Films with (110) faces: net spin moment per atom and density of states near the Fermi level

This table gathers 13 films with (110) faces and gives the net spin moment per atom and density of states near the Fermi level of each, as WC predicts them in GPAW 26.7.0. We take the structures as relaxed with PBEsol and do not relax them again.

```
crystal         crystal structure                    film  net moment per atom (μB)  DOS within 0.2 eV of the Fermi level (states/eV per atom)
MnFeCo2(110)                    –  8 Å, Mn at the surface                     2.282                                                        0.8
FeCo(110)                       –  8 Å, Fe at the surface                     2.223                                                        0.8
MnCo3(110)                 P4/mmm                   5.9 Å                     2.064                                                        1.2
FeCo2Ru(110)                    –  8 Å, Ru at the surface                     1.880                                                        1.0
Co(110)                       fcc                   8.6 Å                     1.678                                                        1.1
FeNi(110)                       –  9 Å, Fe at the surface                     1.670                                                        0.9
FeCo2Pt(110)                    –  8 Å, Pt at the surface                     1.616                                                        1.1
MnZn(110)               CsCl type                   8.3 Å                     1.561                                                        0.9
Fe3Ni5Ru2(110)                  –  9 Å, Ru at the surface                     1.273                                                        1.4
TiFeRu2(110)                    –  9 Å, Fe at the surface                     0.878                                                        0.8
Ni(110)                       fcc                   7.3 Å                     0.665                                                        1.7
MnAl2Cu(110)               P4/mmm                   7.9 Å                     0.597                                                        0.6
AlCoCu(110)          half-Heusler                   3.9 Å                     0.270                                                        1.0
```

The densities of states near the Fermi level scatter without a clear trend when we order the crystals by net spin moment per atom. No crystal here has a net spin moment per atom above that of MnFeCo2(110), 2.282 μB, and none falls below that of AlCoCu(110), 0.270 μB. Split the table in two: 7 crystals contain cobalt and average a net spin moment per atom of 1.716 μB, and the remaining ones average 1.107 μB.